# Table of work function and density of states near the Fermi level for films with (001) faces that contain nickel

Each row gives the calculated work function and density of states near the Fermi level for one of 9 films with (001) faces that contain nickel. The calculations used PBE, run in GPAW 26.7.0.

```
crystal         crystal structure                     film  work function (eV)  DOS within 0.2 eV of the Fermi level (states/eV per atom)
NiB(001)                     Cmcm                    7.5 Å               5.127                                                      0.364
Ni4W(001)                    I4/m                    3.6 Å               4.975                                                      1.234
Ni(001)                       fcc                    7.0 Å               4.915                                                      1.815
CoNi4Si5(001)                   –  11 Å, Co at the surface               4.713                                                      0.388
Ni2WMo(001)                     –   11 Å, W at the surface               4.471                                                      1.405
AlNi(001)                   P2_13                    6.9 Å               4.408                                                      0.498
Ni3Cu2Sn2(001)               C2/m                    4.8 Å               4.314                                                      0.799
NiCu3Ag(001)                    –  11 Å, Ag at the surface               4.192                                                      0.489
HfNi(001)                       –  10 Å, Hf at the surface               4.033                                                      0.804
```

The work function ranges from 4.033 eV for HfNi(001) to 5.127 eV for NiB(001). The data give no clear trend of work function with density of states near the Fermi level.